Listed below are the band gaps of 12 crystals of space group P4_2/nmc, as calculated with PBE0@PBE in GPAW 26.7.0. The crystal structures had been relaxed with PBEsol before these calculations. The mean atomic mass in the table is not a calculated result. It follows directly from the formula.

| crystal | band gap (eV) | mean atomic mass (u) |
|---|---|---|
| CsClO4 | 8.46 | 39 |
| RbClO4 | 8.40 | 31 |
| KClO4 | 8.39 | 23 |
| LiClO4 | 8.37 | 18 |
| NaClO4 | 7.88 | 20 |
| HfO2 | 7.20 | 70 |
| ZrO2 | 6.81 | 41 |
| Ge2OF2 | 4.62 | 40 |
| Pb2OF2 | 4.51 | 94 |
| Sn2OF2 | 3.48 | 58 |
| SnO2 | 3.08 | 50 |
| Zn3P2 | 1.68 | 52 |

Looking at the band gap column, the values range from 1.68 eV for Zn3P2 up to 8.46 eV for CsClO4. In most cases, the crystal with the larger band gap has the lower mean atomic mass. An exception: CsClO4 has a band gap of 8.46 eV and LiClO4 one of 8.37 eV, so the band gap of CsClO4 is larger. Even so, the mean atomic mass of CsClO4 (39 u) is higher than that of LiClO4 (18 u). HfO2 and SnO2 form a further exception: HfO2 has the larger band gap of the two (7.20 eV against 3.08 eV), but its mean atomic mass is higher than that of SnO2 (70 u against 50 u). Along LiClO4 8.37 eV, NaClO4 7.88 eV, KClO4 8.39 eV, RbClO4 8.40 eV, CsClO4 8.46 eV, where one element is replaced by the next one down its group, the band gap does not follow a single direction.